## Calculation of maximum shift of a host atom, defect formation energy and outward shift of the neighbours for point defects in crystals that contain vanadium

Below, 14 point defects in crystals that contain vanadium are listed together with their maximum shift of a host atom, defect formation energy and outward shift of the neighbours, which were obtained from MACE-MPA-0 calculations in MACE.

| crystal | crystal structure | defect | max. shift of a host atom (Å) | defect formation energy (eV) | mean outward shift of neighbours (Å) |
|---|---|---|---|---|---|
| Ta2NbVC4 | Pmm2 | V vacancy, cell of 31 atoms | 0.108 | 3.97 | 0.08 |
| V2Si3C5 | P3m1 | C-on-Si antisite (site 2 of 3), cell of 40 atoms | 0.363 | 3.96 | -0.22 |
| VMnC2 | P-6m2 | V vacancy, cell of 35 atoms | 0.100 | 3.81 | 0.07 |
| V2CoNiSi2 | R3m | Si vacancy (next to 3 Co and 1 Ni), cell of 23 atoms | 0.059 | 3.59 | 0.02 |
| TaV2 | cubic Laves | V vacancy, cell of 23 atoms | 0.075 | 2.84 | -0.06 |
| TaVN2 | P-6 | V vacancy (site 3 of 3), cell of 35 atoms | 0.242 | 2.02 | 0.03 |
| TiVZn6 | P4/mmm | Zn vacancy (next to 2 Ti, 2 V and 8 Zn), cell of 31 atoms | 0.063 | 1.66 | -0.02 |
| VNiSi | half-Heusler | V vacancy, cell of 23 atoms | 0.063 | 1.18 | 0.06 |
| ZrVAl6 | P4/mmm | Al-on-V antisite, cell of 32 atoms | 0.070 | 0.75 | 0.01 |
| VZn3 | Cu3Au type | Zn-on-V antisite, cell of 32 atoms | 0.014 | 0.67 | 0.01 |
| VCoSi | half-Heusler | Si-on-V antisite, cell of 24 atoms | 0.009 | 0.63 | -0.01 |
| HfVN2 | P-6m2 | V vacancy, cell of 31 atoms | 0.286 | 0.62 | 0.19 |
| NbVN2 | Pmm2 | V-on-Nb antisite, cell of 32 atoms | 0.066 | 0.12 | -0.05 |
| V3Si | Pm-3n | Si-on-V antisite, cell of 32 atoms | 0.071 | -0.32 | 0.02 |

The smallest outward shift of the neighbours was calculated for the C-on-Si antisite in V2Si3C5 and the largest for the V vacancy in HfVN2, with values of -0.22 Å and 0.19 Å respectively. In this set, the outward shift of the neighbours and the maximum shift of a host atom appear to be unrelated. Only neutral defects are treated, and the energies are stated for exchange of atoms with the pure elements.